# Sheets that contain selenium: mean nearest-neighbour distance and effective electron mass

Here we have 13 sheets that contain selenium, and for each one the table lists the mean nearest-neighbour distance and effective electron mass, which we calculated with PBE+D3(BJ) in GPAW 26.7.0.

```
crystal             form  mean nearest-neighbour distance (Å)  electron mass (mₑ)
Cu2WSe2S2       2 layers                                2.298               1.333
Ga2SeS          2 layers                                2.419               0.182
MoSeS       single layer                                2.447               0.523
Mo2Se3S     single layer                                2.465               0.629
GaSe            3 layers                                2.468               0.134
Ga2In2Se3S  single layer                                2.482               0.168
Ga3InSe4        2 layers                                2.497               0.142
GaInSe2         4 layers                                2.571               0.142
ZrHf3Se3S5  single layer                                2.577               0.343
HfSe2           2 layers                                2.691               0.324
In2TeSe         2 layers                                2.718               0.144
Sb2Te2Se        2 layers                                2.946               0.103
Bi2Te2Se    single layer                                3.014               0.095
```

A crystal with a larger effective electron mass here usually has a smaller mean nearest-neighbour distance, though it isn't a strict rule. Not every crystal fits, though. HfSe2 has an effective electron mass of 0.324 mₑ against 0.134 mₑ for GaSe, but its mean nearest-neighbour distance, at 2.691 Å, is larger than the 2.468 Å of GaSe. The effective electron mass spans from 0.095 mₑ for Bi2Te2Se up to 1.333 mₑ for Cu2WSe2S2. For the effective electron mass, the 6 crystals that contain sulfur give a mean of 0.530 mₑ, and all the others a mean of 0.155 mₑ.